The following table holds calculated formation energy, band gap, effective electron mass and volume per atom for 9 crystals of four elements. The calculations used r2SCAN and were run in VASP.

| crystal | structure | formation energy (eV/atom) | band gap (eV) | electron mass (mₑ) | volume per atom (Å³) |
|---|---|---|---|---|---|
| Lu2ScAlO6 | I4/m | −3.579 | 4.15 | 0.9 | 10.96 |
| YZrNO2 | Pmma | −2.762 | 1.31 | 0.5 | 13.95 |
| In2Cd3SnO8 | Cm | −1.517 | 0.57 | 0.2 | 14.36 |
| NaTeHO4 | P2_1/c | −1.217 | 3.02 | 0.6 | 13.40 |
| Li2GaInS4 | I-4 | −1.177 | 3.13 | 0.4 | 21.33 |
| Zn6CdTe4Se3 | R3m | −0.639 | 0.57 | 0.1 | 26.86 |
| MgCu2GeSe4 | I-42m | −0.587 | 0.45 | 0.1 | 22.61 |
| Si3SnSe7S | P1 | −0.497 | 2.27 | 1.3 | 27.49 |
| Tl3AsSeS2 | Cm | −0.396 | 1.27 | 0.7 | 28.56 |

In most cases, where the effective electron mass is larger, the band gap is larger too. Tl3AsSeS2 and Li2GaInS4 go against this tendency: Tl3AsSeS2 has the larger effective electron mass of the two (0.7 mₑ against 0.4 mₑ), yet its band gap, 1.27 eV, is smaller than that of Li2GaInS4, 3.13 eV. A mean effective electron mass of 0.8 mₑ is found for the 3 crystals that contain sulfur, compared with 0.4 mₑ for the rest.